## Results for crystals of space group P3m1: density, volume per atom and density of states near the Fermi level

In the table below are the density, volume per atom and density of states near the Fermi level of 12 crystals of space group P3m1. These values were not taken from elsewhere but calculated by us with vdW-DF-C09 in SIESTA. The mean atomic mass depends only on the formula, so it is not an outcome of the calculations.

```
crystal      density (g/cm³)  volume per atom (Å³)  mean atomic mass (u)  DOS within 0.2 eV of the Fermi level (states/eV per atom)
GaBPN                    4.0                  13.0                    31                                                        0.2
Sn2SeS3                  5.1                  22.3                    69                                                        0.4
Sn2TeS3                  5.2                  24.7                    77                                                        0.2
NiPdRuSi6                5.4                  14.8                    48                                                        0.3
Nb2TeS3                  5.5                  20.4                    68                                                        1.0
Zr2Ge2SnC                5.9                  21.5                    76                                                        0.6
ZrTeSe                   6.1                  27.1                    99                                                        0.2
Sn3C                     6.4                  23.8                    92                                                        0.5
Mo3Ge2Sn2C3              6.7                  17.6                    71                                                        0.5
Hf2TeS3                  6.9                  23.5                    97                                                        0.2
ZrWSe4                   7.4                  22.1                    98                                                        0.3
TaVN2                    9.3                  11.6                    65                                                        0.5
```

The volume per atom ranges from 11.6 Å³ for TaVN2 up to 27.1 Å³ for ZrTeSe. In most cases, the crystals whose mean atomic mass is higher are also those whose volume per atom is larger. Against this trend, ZrWSe4 combines a higher mean atomic mass than Sn2TeS3 (98 u versus 77 u) with a volume per atom that is smaller (22.1 Å³ versus 24.7 Å³). A further exception appears in the comparison of Zr2Ge2SnC with Sn2SeS3, where the higher mean atomic mass belongs to Zr2Ge2SnC (76 u as opposed to 69 u) even though the volume per atom of Zr2Ge2SnC, 21.5 Å³, is smaller than that of Sn2SeS3, 22.3 Å³. If we group together the 4 crystals that contain tellurium, their mean volume per atom comes to 23.9 Å³, while the other crystals average 18.3 Å³.